# Bulk modulus, density, elastic constant C33 and elastic constant C44 of crystals that contain platinum

We start with a table of 13 crystals that contain platinum. Its columns show the bulk modulus, density, elastic constant C33 and elastic constant C44, each calculated with UPET 0.3.1 at the PET-OMat-S level.

| crystal | structure | bulk modulus (GPa) | density (g/cm³) | C33 (GPa) | C44 (GPa) |
|---|---|---|---|---|---|
| Sc3Al3Ga2Pt | P-62m | 97.34 | 5.7 | 169 | 87.9 |
| BaSrPt2P2 | P-3m1 | 80.02 | 8.0 | 104 | 29.0 |
| Mn3Au2PtSb3 | P3m1 | 87.62 | 9.5 | 124 | 15.3 |
| Fe5Ni4Pt | P4/mmm | 117.55 | 10.0 | 221 | 119.7 |
| Fe2Pt2SnSb | R3m | 119.65 | 10.5 | 167 | 23.3 |
| FeNi6Pt | P4/mmm | 193.04 | 10.8 | 270 | 120.9 |
| Fe2Co3Pt | P-3m1 | 181.23 | 11.0 | 356 | 64.5 |
| FeNi2Pt | P-3m1 | 199.80 | 12.2 | 315 | 57.7 |
| Fe3Pd3Pt2 | P-4m2 | 142.06 | 12.7 | 201 | 84.6 |
| Mn4Pt5 | I4/mmm | 143.59 | 14.6 | 199 | 68.3 |
| FeNiPtW | P4mm | 219.88 | 15.0 | 294 | 132.3 |
| GdMg2Pt9 | R-3m | 164.43 | 15.1 | 290 | 8.8 |
| NiPt2Os | P4/mmm | 261.09 | 18.7 | 383 | 123.4 |

Of the crystals in the table, NiPt2Os has the highest elastic constant C33, at 383 GPa, and BaSrPt2P2 has the lowest, at 104 GPa. Broadly speaking, where the bulk modulus is higher, the elastic constant C33 is higher as well.

Not every pair follows this. The elastic constant C33 of Mn4Pt5 (199 GPa) is lower than that of Fe5Ni4Pt (221 GPa), even though Mn4Pt5 has a higher bulk modulus, 143.59 GPa against 117.55 GPa. Among the crystals in the table, 5 contain nickel. Their mean elastic constant C33 is 297 GPa, whereas the mean for the others is 201 GPa.